### Results: surface energy, mean nearest-neighbour distance and band gap of films that contain gallium

Calculated values of surface energy, mean nearest-neighbour distance and band gap are given for 8 films that contain gallium. All calculations were carried out in SIESTA 5.4.2 at the PBEsol level.

| crystal | crystal structure | film | surface energy (J/m²) | mean nearest-neighbour distance (Å) | band gap (eV) |
|---|---|---|---|---|---|
| GaInO3(10-10) | P6_3/mmc | 11.4 Å | 1.1 | 1.9835 | 0.9 |
| GaAgSe2(110) | I-42d | 4.3 Å | 0.3 | 2.4231 | 2.3 |
| HfGaNi2As(100) | I4mm | 7.6 Å | 1.6 | 2.3587 | 0.0 |
| GaCuTe2(11-20) | R-3m | 8.1 Å | 0.5 | 2.6704 | 0.0 |
| TiGaSb(100) | Fdd2 | 6.6 Å | 1.4 | 2.6796 | 0.0 |
| GaAs(110) | zinc blende | 8.0 Å | 0.7 | 2.4562 | 1.0 |
| GaInP2(11-20) | P3m1 | 8.0 Å | 0.6 | 2.3984 | 1.6 |
| MgGaN(100) | P4/nmm | 4.8 Å | 1.7 | 1.9379 | 0.0 |

In general, the band gap is smaller where the surface energy is higher. Compare GaInO3(10-10) and GaCuTe2(11-20): the surface energy is higher for GaInO3(10-10) (1.1 J/m² against 0.5 J/m²), whereas the band gap of GaInO3(10-10) is larger (0.9 eV against 0.0 eV). This does not follow the tendency.